The table below lists the density and maximum zone-centre phonon frequency without LO shift of 8 crystals of space group Pmm2 that contain phosphorus, all calculated with MACE-MPA-0+D3(BJ) in MACE.

| crystal | density (g/cm³) | max. phonon at Γ, no LO shift (cm⁻¹) |
|---|---|---|
| Al2In2Bi3P | 6.3 | 375.38 |
| Al4Sb3P | 4.0 | 386.36 |
| AlB3PN3 | 2.5 | 1113.48 |
| AlB3P2N2 | 2.3 | 1325.02 |
| InB3PN3 | 3.7 | 1268.39 |
| GaInAsP | 5.0 | 321.62 |
| Al4As3P | 3.4 | 404.03 |
| Al2In2Sb3P | 4.9 | 396.23 |

On the whole, the density and the maximum zone-centre phonon frequency without LO shift move in opposite directions: a higher density tends to come with a lower maximum zone-centre phonon frequency without LO shift. The trend breaks for Al2In2Bi3P and GaInAsP. Al2In2Bi3P has a density of 6.3 g/cm³ and GaInAsP one of 5.0 g/cm³, yet the maximum zone-centre phonon frequency without LO shift is 375.38 cm⁻¹ for Al2In2Bi3P and 321.62 cm⁻¹ for GaInAsP, so higher for Al2In2Bi3P.